For 12 crystals of space group Pmm2, mean nearest-neighbour distance and density were calculated with PET-OMAD-S in UPET and are tabulated below. Mean atomic masses are taken from the formulas rather than computed.

| crystal | mean nearest-neighbour distance (Å) | mean atomic mass (u) | density (g/cm³) |
|---|---|---|---|
| In2AgAu4Sn | 2.7871 | 156 | 13.05 |
| SnPb3Se4 | 2.9747 | 132 | 7.83 |
| SnPb3S4 | 2.8559 | 109 | 7.12 |
| GaIn3SbAs3 | 2.6092 | 95 | 5.58 |
| TiTaGe2 | 2.7018 | 94 | 9.72 |
| Sr3SbP | 3.0627 | 83 | 3.47 |
| BaSrHf2O6 | 2.2185 | 68 | 8.02 |
| TaSi5Ge6 | 2.4094 | 63 | 4.79 |
| Al3Ga3As5N | 2.3515 | 57 | 4.58 |
| Al2In2P3N | 2.2064 | 49 | 4.09 |
| Y2AlInN4 | 2.2366 | 47 | 6.26 |
| Si7Ge | 2.3556 | 34 | 2.75 |

Where the density is higher, the mean atomic mass is usually higher too. The trend does not hold for Y2AlInN4 and Sr3SbP: with a higher density (6.26 g/cm³ against 3.47 g/cm³), Y2AlInN4 has a lower mean atomic mass (47 u against 83 u). Sr3SbP has heavier atoms than Y2AlInN4, yet a lower density. The reason is its volume per atom of 39.731 Å³, compared with 12.449 Å³. Among these crystals, In2AgAu4Sn shows the highest density and Si7Ge the lowest, with 13.05 g/cm³ and 2.75 g/cm³.